For 10 crystals of space group R3, mean nearest-neighbour distance, density and band gap were computed at the PBEsol level using VASP 6.6.1 and are summarized in the table. Calculations with PBEsol tend to give band gaps smaller than experiment. Whether each of these crystals can be made is not addressed by calculations of this kind, and some exist only in computation.

| crystal | mean nearest-neighbour distance (Å) | density (g/cm³) | band gap (eV) |
|---|---|---|---|
| YSc3O6 | 2.0955 | 4.2 | 4.2 |
| LaY3O6 | 2.2382 | 5.6 | 4.2 |
| Na4IBr3O12 | 1.8508 | 3.6 | 4.1 |
| LiZr2BiO6 | 2.0878 | 6.3 | 3.1 |
| MgZrCdGeO6 | 1.9695 | 5.9 | 3.1 |
| SrCdSn2O6 | 2.1203 | 6.4 | 1.7 |
| Li4TaNbVBiO12 | 1.9116 | 6.0 | 1.6 |
| Ta3MoSe6 | 2.5490 | 9.3 | 0.0 |
| Ti2RuBiO6 | 2.0133 | 7.4 | 0.0 |
| PtBiSb | 2.7054 | 12.2 | 0.0 |

Among the listed crystals, density is highest for PtBiSb (12.2 g/cm³) and lowest for Na4IBr3O12 (3.6 g/cm³). In most cases the band gap is smaller where the density is higher. For LaY3O6 and Na4IBr3O12 the trend does not hold: LaY3O6 has the higher density (5.6 g/cm³, 3.6 g/cm³ for Na4IBr3O12), and its band gap of 4.2 eV is larger than the 4.1 eV of Na4IBr3O12. The density averages 8.0 g/cm³ over the 4 entries that contain bismuth and 5.8 g/cm³ over all other entries.